Computed volume per atom and Fermi velocity, crystals that contain lanthanum

For 7 crystals that contain lanthanum, volume per atom and Fermi velocity were calculated with vdW-DF, using SIESTA 5.4.2. The results are collected below. The mean atomic mass is not a calculated result. It follows from the chemical formula.

| crystal | structure | volume per atom (Å³) | mean Fermi velocity (×10⁵ m/s) | mean atomic mass (u) |
|---|---|---|---|---|
| LaAu | Cmcm | 29.2 | 4.17 | 167.94 |
| LaAgAu | P-6m2 | 26.0 | 4.27 | 147.92 |
| LaZnAg | P-6m2 | 25.3 | 3.88 | 104.05 |
| LaCuAg | P-6m2 | 24.4 | 4.64 | 103.44 |
| LaNiAg | P-6m2 | 23.6 | 3.43 | 101.82 |
| LiLaAg | P-6m2 | 26.1 | 3.14 | 84.57 |
| LaMg3 | Fm-3m | 27.1 | 5.48 | 52.96 |

LaMg3 and LiLaAg mark the two ends of the range in Fermi velocity, with 5.48 ×10⁵ m/s and 3.14 ×10⁵ m/s. Volume per atom and Fermi velocity do not appear to be linked in any clear way here.